# Results for point defects in crystals that contain tin: change in volume per atom, maximum gap near the Fermi level and distance to the site's neighbours

The following table gives 21 point defects in crystals that contain tin together with their change in volume per atom, maximum gap near the Fermi level and distance to the site's neighbours, as obtained from r2SCAN calculations run in VASP.

```
crystal     crystal structure                      defect  change in volume (%)  max. gap near the Fermi level (eV)  mean distance to neighbours (Å)
HfGeSn2O8                Immm  Al-doped, cell of 24 atoms                  -2.9                               2.505                            1.957
Zn2GeSnO6                  R3  In-doped, cell of 40 atoms                   2.9                               1.820                            2.081
Sn4Se5S3                   Cm   N-doped, cell of 24 atoms                  -2.9                               0.455                            2.151
ZrHf2SnO8                Pmmm  Nb-doped, cell of 24 atoms                  -0.3                               2.595                            2.071
NaSnN                  P6_3mc                      25% Sb                  -0.5                               0.846                            2.253
Si3Sn                   P-4m2  Sb-doped, cell of 32 atoms                  -0.2                               0.276                            2.594
Cd2SnO4                  Pbam  Cu-doped, cell of 28 atoms                  -1.3                               0.798                            2.241
SiGe2Sn                 I-42d  As-doped, cell of 32 atoms                   0.7                               0.293                            2.575
Si7Ge4Sn                   Cm  Al-doped, cell of 36 atoms                   0.4                               0.304                            2.429
Hf3SnO8                  Immm  Al-doped, cell of 24 atoms                  -2.8                               3.246                            1.965
Ca3SnO                  Pm-3m                      25% Bi                   0.2                               0.302                            3.452
Si4GeSnC4                 I-4  Pb-doped, cell of 40 atoms                   1.8                               0.967                            2.427
Si5GeSn2                P-42m  In-doped, cell of 32 atoms                   1.4                               0.555                            2.583
SrGaSnH                  P3m1  Bi-doped, cell of 36 atoms                   1.0                               0.301                            2.786
Al2CdSnO6               P-3m1  In-doped, cell of 40 atoms                  -3.9                               0.241                            2.164
Sr2ZrSnO6                I4/m                     16.7% N                   2.2                               3.271                            2.118
ZrSn3S8                  R-3m  Se-doped, cell of 24 atoms                   0.9                               0.956                            2.679
Cd2GeSn2O8               C2/m  Sb-doped, cell of 26 atoms                   1.4                               1.135                            2.024
Si7Sn                   P-4m2                    3.57% Ga                   0.4                               0.455                            2.402
Si5GeSnC5                  R3   B-doped, cell of 24 atoms                  -2.9                               1.729                            1.697
Si3Sn3N8                   Pm   B-doped, cell of 28 atoms                  -2.6                               1.688                            1.635
```

- Sr2ZrSnO6 with 16.7% N stands out with the largest maximum gap near the Fermi level in the table (3.271 eV), while the smallest maximum gap near the Fermi level belongs to In-doped Al2CdSnO6 (0.241 eV).
- If you sort the table by maximum gap near the Fermi level, you will find that a larger maximum gap near the Fermi level generally means a smaller distance to the site's neighbours.
- One exception is worth pointing out: Se-doped ZrSn3S8 has a larger maximum gap near the Fermi level than In-doped Al2CdSnO6 (0.956 eV against 0.241 eV), but its distance to the site's neighbours is larger, 2.679 Å compared with 2.164 Å.